# Table of calculated change in volume per atom and distance to the site's neighbours: point defects in crystals that contain indium

The table collects the calculated change in volume per atom and distance to the site's neighbours of 8 point defects in crystals that contain indium, obtained with PBEsol as implemented in Quantum ESPRESSO 7.5.

| crystal | crystal structure | defect | change in volume (%) | mean distance to neighbours (Å) |
|---|---|---|---|---|
| GaInAsP | R3m | Te-doped, cell of 32 atoms | 2.6 | 2.699 |
| CuInS2 | I-42d | Ag-doped, cell of 32 atoms | 1.8 | 2.478 |
| Sc3AlInN5 | I4mm | 10% C | 1.2 | 2.281 |
| Sc2InN3 | P-3m1 | C-doped, cell of 24 atoms | 0.9 | 2.272 |
| GaInSb2 | P-4m2 | 25% Ge | -0.9 | 2.700 |
| InAg3 | Cu3Au type | Zn-doped, cell of 32 atoms | -1.1 | 2.868 |
| In2B2AsP3 | Pm | 12.5% Cd | -1.2 | 2.464 |
| In3Sb2As | Imm2 | 16.7% Zn | -4.6 | 2.555 |

No clear relation between distance to the site's neighbours and change in volume per atom is apparent in this table. A similar distance to the site's neighbours does not imply a similar change in volume per atom, as shown by Ag-doped CuInS2 (2.478 Å, 1.8 %) and In2B2AsP3 with 12.5% Cd (2.464 Å, -1.2 %). The largest distance to the site's neighbours in the table is found for Zn-doped InAg3 (2.868 Å), and the smallest distance to the site's neighbours for C-doped Sc2InN3 (2.272 Å).